We calculated minimum direct gaps for 11 crystals of space group Pmm2. The method was G0W0@PBEsol. The program was VASP 6.6.1. The results are listed below. The structures used here come from an earlier relaxation with PBE. The mean atomic mass is derived from the formula, not from the calculations.

| crystal | minimum direct gap (eV) | mean atomic mass (u) |
|---|---|---|
| SrHf2PbO6 | 4.25 | 74.78 |
| HfTiPb2O6 | 3.71 | 73.68 |
| TiSnPb2O6 | 3.29 | 67.70 |
| ZrTiPb2O6 | 3.78 | 64.95 |
| AlInAsP | 1.48 | 61.92 |
| SrZr2PbO6 | 4.46 | 57.33 |
| AlGa3P4 | 2.17 | 45.01 |
| Al2InP3 | 2.15 | 43.62 |
| MgZn3O4 | 2.28 | 35.56 |
| GaAl3N4 | 4.68 | 25.84 |
| ScAl3N4 | 4.27 | 22.74 |

Sorting by minimum direct gap gives no clear order in mean atomic mass. For the 3 crystals that contain phosphorus, the minimum direct gap averages 1.93 eV. For all others it averages 3.84 eV. The minimum direct gap ranges from 1.48 eV for AlInAsP to 4.68 eV for GaAl3N4.